We ran rVV10 calculations in Quantum ESPRESSO 7.5 for 7 single layers, and the table gives their ionisation energy, electron affinity and band gap. Before these calculations, the structures were relaxed with PBE.

| crystal | ionisation energy (eV) | electron affinity (eV) | band gap (eV) |
|---|---|---|---|
| ZrTiPt2S8 | 6.145 | 5.501 | 0.64 |
| ZrHf2TiS8 | 6.403 | 5.699 | 0.70 |
| CaCdH4O4 | 4.767 | 2.039 | 2.73 |
| CaHgH4O4 | 4.528 | 2.803 | 1.73 |
| MoTeSe | 5.142 | 3.989 | 1.15 |
| HfSnS4 | 6.706 | 6.403 | 0.30 |
| ZrSnS4 | 6.684 | 6.434 | 0.25 |

- The largest electron affinity in the table belongs to ZrSnS4, at 6.434 eV. At the other end is CaCdH4O4, with 2.039 eV.
- Crystals with a larger electron affinity mostly have a smaller band gap.
- The tendency does not hold for ZrHf2TiS8 and ZrTiPt2S8. The electron affinity of ZrHf2TiS8 is larger, at 5.699 eV against 5.501 eV, but its band gap is larger: 0.70 eV against 0.64 eV.
- The 4 crystals that contain sulfur have a mean electron affinity of 6.009 eV. The others average 2.944 eV.